## Table of ionisation energy, minimum direct gap and electron affinity for films with (110) faces

This table holds 9 films with (110) faces. Its columns give the ionisation energy, minimum direct gap and electron affinity. All values came from HSE06+D3(BJ) calculations in VASP 6.6.1. A prior relaxation with PBE supplied the crystal structures.

\begin{tabular}{lrrrrr}
\hline
crystal & crystal structure & film & ionisation energy (eV) & minimum direct gap (eV) & electron affinity (eV) \\
\hline
KBH4(110) & F-43m & 9.5 Å & 7.447 & 6.43 & 1.016 \\
CsCl(110) & rock salt & 22.5 Å & 6.409 & 5.34 & 1.070 \\
LuN(110) & rock salt & 10.1 Å & 3.666 & 1.62 & 2.107 \\
SrTe(110) & rock salt & 4.8 Å & 5.170 & 2.96 & 2.207 \\
AlAs(110) & zinc blende & 12.2 Å & 5.806 & 2.31 & 4.088 \\
InSb(110) & zinc blende & 7.0 Å & 4.972 & 1.34 & 4.106 \\
InAs(110) & zinc blende & 6.6 Å & 5.299 & 1.43 & 4.171 \\
Al5Sb2As3(110) & – & 10 Å, Sb at the surface & 5.195 & 1.72 & 4.307 \\
HgSe(110) & zinc blende & 15.5 Å & 5.782 & 0.68 & 5.098 \\
\hline
\end{tabular}

Minimum direct gap and electron affinity tended to move in opposite directions. A larger minimum direct gap usually came with a smaller electron affinity. Compare AlAs(110) with LuN(110). The minimum direct gap of AlAs(110) was 2.31 eV, that of LuN(110) was 1.62 eV. The electron affinity came to 4.088 eV and 2.107 eV. So the electron affinity of AlAs(110) was larger, against the tendency. The 3 crystals that contain arsenic had a mean electron affinity of 4.189 eV. The others averaged 2.601 eV. The electron affinity ranged from 1.016 eV for KBH4(110) to 5.098 eV for HgSe(110).